Elastic constant C13, Debye temperature, mean nearest-neighbour distance and minimum optical phonon frequency of crystals of space group P3m1

This table covers 9 crystals of space group P3m1. Its columns give the elastic constant C13, Debye temperature, mean nearest-neighbour distance and minimum optical phonon frequency, computed with MACE-MPA-0 using MACE.

```
crystal     C13 (GPa)  elastic Debye temperature (K)  mean nearest-neighbour distance (Å)  min. optical phonon at Γ (cm⁻¹)
AlInBiAs        33.37                          147.3                                 2.67                               39
AlCuPt         113.21                          288.8                                 2.55                               86
MgZn5TeS5       36.12                          264.0                                 2.40                               23
HfTaNbC3       209.62                          617.4                                 2.25                              105
ZrMoCN         169.35                          532.8                                 2.21                               63
Hf2Ge3SnO9      63.87                          355.1                                 2.02                               75
TaNb3N4        185.96                          323.2                                 1.97                               61
Mg4SiSnO8       54.21                          367.1                                 1.88                               95
Si7C5           61.61                          801.3                                 1.86                               93
```

AlInBiAs has the largest mean nearest-neighbour distance here, 2.67 Å. Si7C5 has the smallest, 1.86 Å. Now compare the mean nearest-neighbour distance with the Debye temperature. Crystals whose mean nearest-neighbour distance is larger mostly have a lower Debye temperature. This is a tendency, not a strict rule. HfTaNbC3 and TaNb3N4 break the pattern. The mean nearest-neighbour distance of HfTaNbC3 is larger: 2.25 Å against 1.97 Å. But its Debye temperature is higher: 617.4 K against 323.2 K. Take Mg4SiSnO8 and Si7C5. The mean nearest-neighbour distance barely differs, 1.88 Å versus 1.86 Å. The Debye temperature does differ, 367.1 K versus 801.3 K.